# Computed Fermi velocity and density for crystals of space group R-3m that contain tantalum

The table gives the Fermi velocity and density of 16 crystals of space group R-3m that contain tantalum, all of which I computed at the PBEsol level using VASP.

<table>
<tr><th>crystal</th><th>mean Fermi velocity (×10⁵ m/s)</th><th>density (g/cm³)</th></tr>
<tr><td>TaVS2</td><td>3.2</td><td>8.7</td></tr>
<tr><td>TaCrC2</td><td>3.5</td><td>10.9</td></tr>
<tr><td>TaMoSi2</td><td>3.8</td><td>8.7</td></tr>
<tr><td>Ta2C</td><td>3.8</td><td>15.1</td></tr>
<tr><td>TaAgP2</td><td>4.0</td><td>8.8</td></tr>
<tr><td>TiTa3</td><td>4.0</td><td>14.1</td></tr>
<tr><td>TaAgAs2</td><td>4.1</td><td>10.1</td></tr>
<tr><td>TiTa</td><td>4.2</td><td>10.9</td></tr>
<tr><td>TaPd</td><td>5.0</td><td>14.9</td></tr>
<tr><td>HfTa</td><td>5.1</td><td>15.2</td></tr>
<tr><td>TaNb</td><td>5.3</td><td>12.6</td></tr>
<tr><td>Ta2CS</td><td>5.7</td><td>12.5</td></tr>
<tr><td>Ta2GeC</td><td>5.7</td><td>13.1</td></tr>
<tr><td>TaNbB2</td><td>6.2</td><td>10.2</td></tr>
<tr><td>TiTaB2</td><td>6.7</td><td>9.0</td></tr>
<tr><td>TaGaO2</td><td>6.9</td><td>9.2</td></tr>
</table>

In these data, knowing the Fermi velocity of a crystal says little about its density.